# Table of estimated Vickers hardness and maximum zone-centre phonon frequency without LO shift for crystals that contain arsenic

Listed below are 8 crystals that contain arsenic with their estimated Vickers hardness and maximum zone-centre phonon frequency without LO shift, as obtained from PET-OMat-S calculations in UPET 0.3.1.

```
crystal      structure  estimated Vickers hardness (GPa)  max. phonon at Γ, no LO shift (cm⁻¹)
Al3BAsP3          Pmm2                                 8                                618.70
Ga6AsP5           C222                                 7                                362.03
B4AsP3           I-42m                                21                                782.78
AlInBAs3            Cm                                 6                                579.52
B4Sb2AsP            Pm                                15                                725.02
AlGa2SbAs2          Cm                                 5                                338.18
Al4Ga4As3P5         Cm                                 7                                414.92
AlGa5As5P           Pm                                 6                                390.59
```

The table shows a tendency for the estimated Vickers hardness to be higher in crystals whose maximum zone-centre phonon frequency without LO shift is higher. An exception is AlInBAs3: its maximum zone-centre phonon frequency without LO shift is higher than that of Ga6AsP5 (579.52 cm⁻¹ against 362.03 cm⁻¹), but its estimated Vickers hardness is lower (6 GPa against 7 GPa). Averaged over the 5 crystals that contain aluminium, the estimated Vickers hardness is 6 GPa. Over the others it is 14 GPa. AlGa2SbAs2 has the lowest estimated Vickers hardness in the table, at 5 GPa. The highest estimated Vickers hardness, 21 GPa, is found for B4AsP3.